What follows is a table of 11 crystals that contain beryllium. The elastic constant C11, bulk modulus, Poisson's ratio and isotopically pure lattice thermal conductivity at 300 K in it were calculated at the PBEsol level with VASP 6.6.1.

<table>
<tr><th>crystal</th><th>C11 (GPa)</th><th>bulk modulus (GPa)</th><th>Poisson's ratio</th><th>lattice thermal conductivity at 300 K, single isotopes (W/(m K))</th></tr>
<tr><td>ZnBeS2 (P-4m2)</td><td>157.7</td><td>88</td><td>0.2747</td><td>33.27</td></tr>
<tr><td>CaBe2As2 (P-3m1)</td><td>162.6</td><td>75</td><td>0.2343</td><td>28.73</td></tr>
<tr><td>Zn2BeS3 (P3m1)</td><td>140.5</td><td>83</td><td>0.2928</td><td>24.54</td></tr>
<tr><td>LiBeAs (P4/nmm)</td><td>158.9</td><td>57</td><td>0.2324</td><td>9.99</td></tr>
<tr><td>Be2C (antifluorite)</td><td>578.0</td><td>205</td><td>0.0839</td><td>112.92</td></tr>
<tr><td>ZnBeS2 (R3m)</td><td>149.1</td><td>86</td><td>0.2776</td><td>29.83</td></tr>
<tr><td>BeS (zinc blende)</td><td>159.8</td><td>97</td><td>0.2223</td><td>203.07</td></tr>
<tr><td>LiBeP (P4/nmm)</td><td>180.3</td><td>65</td><td>0.2152</td><td>10.28</td></tr>
<tr><td>BeO (zinc blende)</td><td>343.1</td><td>217</td><td>0.2140</td><td>428.59</td></tr>
<tr><td>ZnBeS2 (P6_3mc)</td><td>142.9</td><td>86</td><td>0.2774</td><td>30.08</td></tr>
<tr><td>BeHgS2 (P3m1)</td><td>92.1</td><td>70</td><td>0.3158</td><td>2.74</td></tr>
</table>

As a rough rule, crystals with a higher Poisson's ratio here tend to have a lower elastic constant C11, though not in every case. For CaBe2As2 and LiBeAs, the Poisson's ratio is 0.2343 and 0.2324, and the elastic constant C11 is 162.6 GPa and 158.9 GPa. Here the crystal with the higher Poisson's ratio has the higher elastic constant C11, against the tendency. Averaged over the 6 crystals that contain sulfur, the elastic constant C11 comes to 140.3 GPa, compared with 284.6 GPa for the remaining ones. The highest elastic constant C11 in the table belongs to Be2C (578.0 GPa). The lowest belongs to BeHgS2 (92.1 GPa).